**Crystals that contain zirconium and their densities of states near the Fermi level**

So far, 14 crystals that contain zirconium have been calculated with PBEsol in FLEUR, and their densities of states near the Fermi level are listed in the table. All structures come from an earlier relaxation with r2SCAN. As for the mean atomic mass, it is given by the formula rather than computed.

| crystal | structure | DOS within 0.2 eV of the Fermi level (states/eV per atom) | mean atomic mass (u) |
|---|---|---|---|
| ZrNb2N3 | P-3m1 | 0.44 | 53.2 |
| ZrMo3N4 | P-3m1 | 0.39 | 54.4 |
| ZrTaPb2O6 | P4/mmm | 0.38 | 78.3 |
| ZrPt8 | I4/mmm | 0.93 | 183.5 |
| Zr3WN4 | P-6m2 | 0.41 | 64.2 |
| ZrHf4CN4 | Imm2 | 0.29 | 87.3 |
| ZrNbFe2 | Amm2 | 1.18 | 74.0 |
| ZrTa2C3 | P-3m1 | 0.29 | 81.5 |
| ZrNbIr2 | Amm2 | 0.66 | 142.1 |
| ZrTi4N5 | R-3m | 0.41 | 35.3 |
| Zr4BN3 | Pm-3m | 0.32 | 52.2 |
| Zr2Hf2CN3 | R-3m | 0.29 | 74.2 |
| ZrV2 | cubic Laves | 2.03 | 64.4 |
| ZrNb3CN3 | Amm2 | 0.32 | 53.0 |

The mean atomic mass of Zr3WN4 (64.2 u) is close to that of ZrV2 (64.4 u), but the density of states near the Fermi level is not: 0.41 states/eV per atom compared with 2.03 states/eV per atom. As far as this table goes, knowing the mean atomic mass says little about the density of states near the Fermi level. From calculations of this kind alone, it cannot be said whether every one of these crystals can be made. Some exist only on paper.